## Surface energy, band gap and electron affinity: films that contain aluminium

We calculated the surface energy, band gap and electron affinity of 9 films that contain aluminium with LDA, using Quantum ESPRESSO. The table collects the results.

```
crystal            crystal structure    film  surface energy (J/m²)  band gap (eV)  electron affinity (eV)
ScAlN2(110)                   P4/mmm   6.4 Å                   1.33          1.297                   2.534
Al3GaAsP3(11-20)                 R3m   9.7 Å                   1.00          0.814                   4.840
AlP(10-10)                  wurtzite  13.3 Å                   0.96          1.616                   4.208
GaAlP2(11-20)                   P3m1  11.5 Å                   0.96          1.420                   4.302
Al3BAs4(11-20)                   R3m   9.6 Å                   0.74          0.485                   4.725
AlGa4As3P2(11-20)                R3m   3.9 Å                   0.72          1.618                   3.964
AlIn2As2P(010)                    Cm   4.1 Å                   0.64          1.626                   3.903
AlGaPN(11-20)                   P3m1   6.9 Å                   0.64          1.548                   3.808
AlIn4As2P3(11-20)                R3m   4.1 Å                   0.61          1.643                   3.908
```

Crystals with a higher surface energy mostly have a smaller band gap. ScAlN2(110) and Al3BAs4(11-20) go against this. ScAlN2(110) has the higher surface energy, 1.33 J/m² to 0.74 J/m², while its band gap of 1.297 eV is larger than the 0.485 eV of Al3BAs4(11-20). The band gap ranges from 0.485 eV for Al3BAs4(11-20) up to 1.643 eV for AlIn4As2P3(11-20).